**Values of maximum atomic spin moment and density of states near the Fermi level for crystals that contain selenium**

We calculated the maximum atomic spin moment and density of states near the Fermi level of 7 crystals that contain selenium with LDA, using GPAW, and collected the results in this table. For the structures, we relied on a prior relaxation with rev-vdW-DF2.

```
crystal    structure  max. spin moment of an atom (μB)  DOS within 0.2 eV of the Fermi level (states/eV per atom)
Zn2CrSe4       P-42m                              1.94                                                       0.39
CrPtSe4        P-3m1                              2.50                                                       0.40
ReMoTeSe3       P3m1                              0.00                                                       0.58
VMoSe2S2       P-6m2                              0.31                                                       0.60
VPtTe2Se2      P-6m2                              0.14                                                       0.78
InFeTeSe        P3m1                              2.23                                                       0.80
VReSe2S2       P-6m2                              0.39                                                       0.84
```

Among these, VReSe2S2 has the highest density of states near the Fermi level (0.84 states/eV per atom) and Zn2CrSe4 has the lowest density of states near the Fermi level (0.39 states/eV per atom). For this set, the maximum atomic spin moment and the density of states near the Fermi level look largely unrelated. The 3 crystals that contain vanadium have a mean density of states near the Fermi level of 0.74 states/eV per atom, the others one of 0.54 states/eV per atom.